## Data for crystals of three elements: band gaps

For 9 crystals of three elements, the band gaps were calculated with HSE06, using VASP 6.6.1. The values are given in the table below. The crystal structures had been relaxed with r2SCAN before these calculations. The mean atomic mass is included for reference. It is obtained from the formula, not from the calculations.

| crystal | structure | mean atomic mass (u) | band gap (eV) |
|---|---|---|---|
| ScAlN2 | Pmmn | 25 | 2.0 |
| GaAl3N4 | Pmm2 | 26 | 3.9 |
| V2Zn2O7 | C2/m | 31 | 3.4 |
| LiInS2 | I-42d | 46 | 3.3 |
| LaCoO3 | R-3c | 49 | 2.6 |
| Ba2NbO4 | I4/mmm | 62 | 0.0 |
| AlCuSe2 | R3m | 62 | 0.2 |
| LiCdSb | P6_3mc | 80 | 0.7 |
| LuAuSi | P-6m2 | 133 | 0.0 |

Crystals with a larger band gap mostly have a lower mean atomic mass. V2Zn2O7 and ScAlN2 run against this tendency. Although V2Zn2O7 has the larger band gap (3.4 eV, compared with 2.0 eV for ScAlN2), its mean atomic mass of 31 u is higher than the 25 u of ScAlN2.